Below, 10 tin vacancies are compared by their maximum gap near the Fermi level and defect formation energy, each calculated with PBEsol as implemented in VASP.

```
crystal,crystal structure,defect,max. gap near the Fermi level (eV),defect formation energy (eV)
HfSn3O8,Cmmm,"Sn vacancy (site 2 of 2), cell of 23 atoms",2.210,11.80
SrSnO3,Imma,"Sn vacancy, cell of 29 atoms",2.376,11.21
HfSnO4,Cmmm,"Sn vacancy, −0.75% biaxial strain in the (001) plane, cell of 23 atoms",2.719,10.51
Mg2TiSnO6,R3,"Sn vacancy, cell of 39 atoms",2.569,10.13
Zn2GeSnO6,R3,"Sn vacancy, cell of 39 atoms",1.534,9.33
SnO2,I4/m,"Sn vacancy, cell of 35 atoms",1.464,6.94
TiPtSn,half-Heusler,"Sn vacancy, cell of 23 atoms",0.215,4.49
SnS2,Fd-3m,"Sn vacancy, cell of 23 atoms",0.674,3.45
GeSnSe4,I-4,"Sn vacancy, +0.8% biaxial strain in the (001) plane, cell of 29 atoms",0.670,2.51
Ge2SnTe2Se,P3m1,"Sn vacancy, cell of 23 atoms",0.312,0.89
```

There is a general trend for the maximum gap near the Fermi level to be larger where the defect formation energy is higher. The Sn vacancy in HfSn3O8 does not fit this tendency: its defect formation energy is higher than that of the Sn vacancy in HfSnO4 (11.80 eV against 10.51 eV), yet its maximum gap near the Fermi level is smaller (2.210 eV against 2.719 eV). We see a further exception when comparing the Sn vacancy in TiPtSn with the Sn vacancy in GeSnSe4. The defect formation energy is higher for the Sn vacancy in TiPtSn than for the Sn vacancy in GeSnSe4 (4.49 eV and 2.51 eV), whereas the maximum gap near the Fermi level of the Sn vacancy in TiPtSn, 0.215 eV, is smaller than the 0.670 eV of the Sn vacancy in GeSnSe4. The largest maximum gap near the Fermi level in the table belongs to the Sn vacancy in HfSnO4 (2.719 eV), and the smallest to the Sn vacancy in TiPtSn (0.215 eV). The mean maximum gap near the Fermi level is 2.145 eV among the 6 crystals that contain oxygen and 0.468 eV among the rest.

The defects are neutral, and their energies refer to atoms exchanged with the pure elements.